### A survey of volume per atom and density in crystals that contain magnesium

For 18 crystals that contain magnesium, we collect here the volume per atom and density as calculated with rigid-ion Morse using LAMMPS 22 Jul 2025. The mean atomic mass is included for reference. It follows from the formula and is not an outcome of the calculations.

```
crystal            volume per atom (Å³)  density (g/cm³)  mean atomic mass (u)
SrMgZrSnO6 (I-4)                  12.91            5.376                    42
BaMg2O3 (Immm)                    13.33            4.856                    39
MgZn7O8 (Cm)                      11.68            5.419                    38
MgZn5O6 (R3)                      11.70            5.289                    37
MgZn4O5 (P3m1)                    11.71            5.186                    37
MgZn4O5 (P6_3mc)                  11.71            5.186                    37
Mg2Zr3O8 (P6_3mc)                 12.76            4.509                    35
Mg2SiSnO6 (Cc)                    11.01            4.396                    29
MgNiO2 (P-6m2)                    11.12            4.291                    29
MgMnO2 (C2/m)                     10.21            4.523                    28
MgSc2O4 (R3m)                     12.53            3.374                    25
Ca2MgO3 (P-3m1)                   12.24            3.449                    25
CaMgO2 (P4/mmm)                   11.97            3.342                    24
CaMgO2 (Fd-3m)                    11.56            3.461                    24
Mg2TiSiO6 (R-3)                    9.91            3.697                    22
MgAl2O4 (Cmcm)                     8.51            3.967                    20
Mg2SiO4 (I4/mmm)                   9.56            3.491                    20
MgSiO3 (P2_1/c)                   10.73            3.107                    20
```

Looking down the table, the crystals with a larger volume per atom mostly show a higher mean atomic mass as well. Still, there are departures from the trend, such as MgSc2O4 and MgZn7O8. Here MgSc2O4 has the larger volume per atom, at 12.53 Å³ against 11.68 Å³, while its mean atomic mass is lower, at 25 u against 38 u. MgZn7O8 and CaMgO2 (Fd-3m) have nearly the same volume per atom (11.68 Å³ and 11.56 Å³), yet their mean atomic mass values differ clearly, at 38 u and 24 u.

As with any such study, the calculations do not show which of these crystals can be made, and some of them have only ever existed on paper.